Crystals that contain iodine: density and band gap

I calculated the density and band gap of 15 crystals that contain iodine with PBEsol, using SIESTA, and the values are collected in the table below.

| crystal | structure | density (g/cm³) | band gap (eV) |
|---|---|---|---|
| Li4ICl3 | Pm-3m | 2.798 | 5.3 |
| K3IO | Pm-3m | 2.959 | 1.1 |
| BaNa4S2I2 | P4/mmm | 2.997 | 2.0 |
| KI | rock salt | 3.224 | 4.0 |
| LiI | wurtzite | 3.395 | 4.5 |
| NaAsPI | P4mm | 3.627 | 0.7 |
| Ca3CdI2N2 | Cmm2 | 3.852 | 0.5 |
| Cs2Pb2I3Br3 | Cmmm | 4.756 | 1.3 |
| Na2AgI3 | P-3m1 | 4.771 | 2.5 |
| CsTlI3 | cubic perovskite | 5.284 | 0.0 |
| SrZrPI | R3m | 5.288 | 0.0 |
| CuAsPI | Pmm2 | 5.911 | 0.0 |
| CaAg2IN | P4/mmm | 6.683 | 0.0 |
| LaI | NiAs type | 6.919 | 0.0 |
| Au2IO3 | R-3m | 9.293 | 0.0 |

As far as I can see, density tends to drop as band gap rises in this set. I'd point out LiI and K3IO as a counterexample. LiI has a band gap of 4.5 eV and K3IO one of 1.1 eV, while their densities are 3.395 g/cm³ and 2.959 g/cm³, so the density of LiI is higher. The density ranges from 2.798 g/cm³ for Li4ICl3 up to 9.293 g/cm³ for Au2IO3.